This table collects the minimum optical phonon frequency, density, maximum zone-centre phonon frequency without LO shift and mean nearest-neighbour distance of 10 crystals that contain oxygen. Each value was calculated in UPET with PET-OMat-S.

<table>
<tr><th>crystal</th><th>structure</th><th>min. optical phonon at Γ (cm⁻¹)</th><th>density (g/cm³)</th><th>max. phonon at Γ, no LO shift (cm⁻¹)</th><th>mean nearest-neighbour distance (Å)</th></tr>
<tr><td>SrZrTiPbO6</td><td>F-43m</td><td>-132</td><td>6.545</td><td>805</td><td>2.167</td></tr>
<tr><td>Ba2ScTaO6</td><td>Fm-3m</td><td>111</td><td>6.892</td><td>779</td><td>2.214</td></tr>
<tr><td>K2NiO2</td><td>I4/mmm</td><td>89</td><td>2.726</td><td>768</td><td>2.112</td></tr>
<tr><td>Sr2ScVO6</td><td>P4/mmm</td><td>-374</td><td>4.749</td><td>733</td><td>2.102</td></tr>
<tr><td>NaYCo4O8</td><td>F-43m</td><td>163</td><td>5.269</td><td>731</td><td>1.968</td></tr>
<tr><td>VMn3O8</td><td>C2/m</td><td>108</td><td>4.792</td><td>700</td><td>1.924</td></tr>
<tr><td>BaGa2SnO6</td><td>R32</td><td>-232</td><td>6.554</td><td>696</td><td>2.043</td></tr>
<tr><td>MgCdHgO3</td><td>Cmc2_1</td><td>22</td><td>6.766</td><td>528</td><td>2.082</td></tr>
<tr><td>Zn2CdSnO4</td><td>Amm2</td><td>-37</td><td>5.548</td><td>505</td><td>2.072</td></tr>
<tr><td>LuOF</td><td>R-3m</td><td>99</td><td>9.410</td><td>496</td><td>2.271</td></tr>
</table>

With 163 cm⁻¹, the minimum optical phonon frequency of NaYCo4O8 is the highest in the table. That of Sr2ScVO6, -374 cm⁻¹, is the lowest. Knowing the minimum optical phonon frequency of a crystal in this table gives no clear indication of its density.

Where the table shows a negative phonon frequency, the mode is imaginary. This implies that the structure is not a stable one as it stands. Not all of these crystals are necessarily accessible in practice. The calculations do not address this, and some exist only on paper.